### Results for crystals of space group R3m that contain phosphorus: volume per atom, Young's modulus, effective hole mass and bulk modulus

For 7 crystals of space group R3m that contain phosphorus I computed the volume per atom, Young's modulus, effective hole mass and bulk modulus with LDA in CP2K. The table gives the results. The densities here come from LDA, which usually gives slightly too small volumes and therefore slightly too high densities.

```
crystal   volume per atom (Å³)  Young's modulus (GPa)  hole mass (mₑ)  bulk modulus (GPa)
AlBP2                   15.492                    186             0.3               110.7
Ga7AsP6                 20.055                    136             0.2                87.4
Al7AsP6                 20.321                    122             0.5                86.5
Al4As3P                 21.723                    112             0.3                77.7
AsPTe2Se                24.373                     70             0.2                44.4
Ga2PBr                  24.849                     37             0.5                30.4
In2PBr                  30.460                     27             0.6                26.0
```

The order by bulk modulus and the order by Young's modulus are identical, without exception. For the 3 crystals that contain aluminium, the bulk modulus averages 91.6 GPa, while the others average 47.0 GPa.